**Density of states near the Fermi level and work function of films that contain nitrogen**

The values in this table are density of states near the Fermi level and work function for 17 films that contain nitrogen, calculated in VASP at the PBEsol level. All structures used here come from an earlier relaxation with PBE.

| crystal | crystal structure | film | DOS within 0.2 eV of the Fermi level (states/eV per atom) | work function (eV) |
|---|---|---|---|---|
| Ba4Ca6N5(11-20) | – | 9 Å, Ba at the surface | 0.364 | 2.02 |
| Sr4Ca6N5(11-20) | – | 9 Å, Sr at the surface | 0.388 | 2.27 |
| HfN(001) | rock salt | 13.6 Å | 0.284 | 2.41 |
| Hf3CN2(110) | I4/mmm | 11.4 Å | 0.248 | 2.69 |
| Hf3TiC2N2(110) | P4mm | 11.4 Å | 0.227 | 3.12 |
| ZrTaCN(11-20) | R3m | 9.6 Å | 0.296 | 3.39 |
| Nb3CN2(010) | Immm | 8.8 Å | 0.509 | 3.39 |
| Ti2CN(110) | P4/mmm | 8.6 Å | 0.270 | 3.62 |
| NbVN2(11-20) | P3m1 | 4.7 Å | 0.513 | 3.67 |
| Ti4C3N(11-20) | R-3m | 7.6 Å | 0.332 | 3.94 |
| NbN(11-20) | NiAs type | 9.0 Å | 0.423 | 3.96 |
| NbMo2N3(11-20) | – | 9 Å, Nb at the surface | 0.647 | 4.03 |
| VN(11-20) | WC type | 4.1 Å | 1.074 | 4.06 |
| TaW2N3(10-10) | P-62c | 4.3 Å | 0.515 | 4.09 |
| MoN(11-20) | WC type | 4.3 Å | 0.739 | 4.17 |
| WMoN(110) | P2/m | 9.9 Å | 0.597 | 4.18 |
| TiTaN2(10-10) | P-3m1 | 12.7 Å | 0.595 | 4.18 |

- On the whole, the density of states near the Fermi level rises along with the work function: where the work function is larger, the density of states near the Fermi level is usually higher too.
- Ti2CN(110) and Sr4Ca6N5(11-20) are a case where the trend breaks. Although Ti2CN(110) has the larger work function, at 3.62 eV versus 2.27 eV, its density of states near the Fermi level is lower, at 0.270 states/eV per atom versus 0.388 states/eV per atom.
- With work functions of 4.03 eV and 4.06 eV, NbMo2N3(11-20) and VN(11-20) are very close in work function. Their densities of states near the Fermi level, 0.647 states/eV per atom and 1.074 states/eV per atom, are not.
- VN(11-20) has the highest density of states near the Fermi level, at 1.074 states/eV per atom, while Hf3TiC2N2(110) has the lowest, at 0.227 states/eV per atom.
- The mean density of states near the Fermi level is 0.253 states/eV per atom for the 3 crystals that contain hafnium and 0.519 states/eV per atom for all the others.